Here we gather the calculated band gap and volume per atom of 8 crystals that contain sulfur. Every value was obtained with PBE+D3(BJ) using VASP 6.6.1. These calculations cannot tell us whether each of the crystals can be made, and some of them have so far existed only on paper.

| crystal | structure | band gap (eV) | volume per atom (Å³) |
|---|---|---|---|
| Re2Sn2SeS7 | Pm | 0.0 | 19.8 |
| TiSn3Se6S2 | P-3m1 | 0.0 | 23.7 |
| ZrHf2NbS8 | P-3m1 | 0.0 | 20.7 |
| TiTeS | P-3m1 | 0.0 | 22.2 |
| Bi3Sb3Te6Se2S | Cm | 0.1 | 30.4 |
| GeSnSe2S2 | Pm | 0.3 | 22.4 |
| HfS2 | CdI2 type | 0.9 | 21.5 |
| SF4 | P2_12_12_1 | 4.6 | 15.7 |

The volume per atom does not appear to follow the band gap in any clear way for these crystals.